## Computed density of states at the Fermi level and density of crystals of two elements

WC calculations in SIESTA supplied the density of states at the Fermi level and density of the 12 crystals of two elements in the following table. Only the mean atomic mass is not a computed value. It is given by the formula of each crystal.

| crystal | DOS at the Fermi level (states/eV per atom) | mean atomic mass (u) | density (g/cm³) |
|---|---|---|---|
| Al3Sn (C2/m) | 0.430 | 49.91 | 4.23 |
| VMn (CsCl type) | 0.284 | 52.94 | 7.63 |
| CsK4 (C2/m) | 0.766 | 57.86 | 1.43 |
| NiCu (P4/nmm) | 1.281 | 61.12 | 9.38 |
| NiCu (CsCl type) | 1.504 | 61.12 | 9.32 |
| NiCu (WC type) | 0.769 | 61.12 | 9.39 |
| NiCu (Cmmm) | 0.793 | 61.12 | 9.35 |
| NiCu (R-3m) | 0.779 | 61.12 | 9.42 |
| CaGa5 (F-43m) | 0.584 | 64.78 | 5.43 |
| Ga2Se3 (R-3c) | 0.020 | 75.27 | 5.69 |
| MnAu (CsCl type) | 0.526 | 125.95 | 13.05 |
| SnPb3 (C2/m) | 0.520 | 185.08 | 10.39 |

Ordering the crystals by density of states at the Fermi level does not bring the density into any recognisable order. Dividing the table by whether the crystals contain nickel gives a mean density of states at the Fermi level of 1.025 states/eV per atom for the 5 that do and 0.447 states/eV per atom for those that do not.